**Computed mean nearest-neighbour distance and Fermi velocity of crystals of three elements**

For 10 crystals of three elements, mean nearest-neighbour distance and Fermi velocity were calculated with optB88-vdW in CP2K. The table sums up what came out.

| crystal | structure | mean nearest-neighbour distance (Å) | mean Fermi velocity (×10⁵ m/s) |
|---|---|---|---|
| ZrMoN2 | R-3m | 2.2328 | 4.6 |
| CoPdO2 | R-3m | 1.9398 | 4.5 |
| AlRu2Mo | Heusler | 2.6569 | 2.4 |
| NbSeS | R3m | 2.5398 | 2.1 |
| Li2AlPt | F-43m | 2.6242 | 8.6 |
| ZrTiSi2 | Pmmm | 2.7022 | 4.0 |
| RuWC | R3m | 2.1309 | 3.3 |
| CuSbTe2 | R3m | 2.7346 | 3.6 |
| ZrTeSe | P3m1 | 2.7791 | 3.4 |
| TiNbN2 | P-6m2 | 2.1663 | 3.5 |

There is no obvious pattern connecting Fermi velocity with mean nearest-neighbour distance in the table.